Calculations with SCAN, run in VASP, provide the minimum direct gaps of the 7 crystals of space group I4mm below. Before these calculations, a relaxation with PBE fixed the crystal structures. Unlike the other columns, the mean atomic mass follows directly from the formula, not from the calculations.

```
crystal,minimum direct gap (eV),mean atomic mass (u)
Y2Sc2AlN5,0.507,36
Sc2AlIn2N5,0.934,42
ZrTiPb2O6,3.189,65
Ca4BiPO,1.489,59
ZrSnPb2O6,2.964,72
Sc2AlGa2N5,0.776,33
ZrHfPb2O6,2.932,78
```

The minimum direct gap and the mean atomic mass mostly rise together: a larger minimum direct gap usually comes with a higher mean atomic mass. ZrTiPb2O6 runs against this trend. Its minimum direct gap is larger than that of ZrHfPb2O6 (3.189 eV against 2.932 eV), yet its mean atomic mass is lower (65 u against 78 u).